Using VASP 6.6.1, we computed the mean nearest-neighbour distance, Fermi velocity and Drude plasma energy of 8 crystals of two elements at the AM05 level. The results are listed in the table. The mean atomic mass is determined by the composition and is therefore not an outcome of the calculations.

| crystal | structure | mean nearest-neighbour distance (Å) | mean Fermi velocity (×10⁵ m/s) | mean atomic mass (u) | Drude plasma energy (eV) |
|---|---|---|---|---|---|
| YZn | CsCl type | 3.06 | 2.90 | 77.14 | 4.2 |
| YCu | CsCl type | 2.97 | 5.76 | 76.23 | 5.2 |
| TiN | P6_3/mmc | 2.01 | 4.93 | 30.94 | 5.6 |
| VB2 | P6/mmm | 1.91 | 5.03 | 24.19 | 6.2 |
| YS | rock salt | 2.73 | 8.92 | 60.48 | 6.9 |
| NiRu | P4/mmm | 2.55 | 3.70 | 79.88 | 7.6 |
| CuAu | P4/mmm | 2.69 | 9.72 | 130.26 | 8.0 |
| AgAu | P4/mmm | 2.85 | 12.02 | 152.42 | 8.4 |

A higher Drude plasma energy is, for most of the crystals, accompanied by a higher Fermi velocity. This trend is not without exceptions. NiRu has a higher Drude plasma energy than YCu (7.6 eV against 5.2 eV), yet its Fermi velocity is lower (3.70 ×10⁵ m/s against 5.76 ×10⁵ m/s). The highest Drude plasma energy in the table belongs to AgAu (8.4 eV) and the lowest Drude plasma energy to YZn (4.2 eV).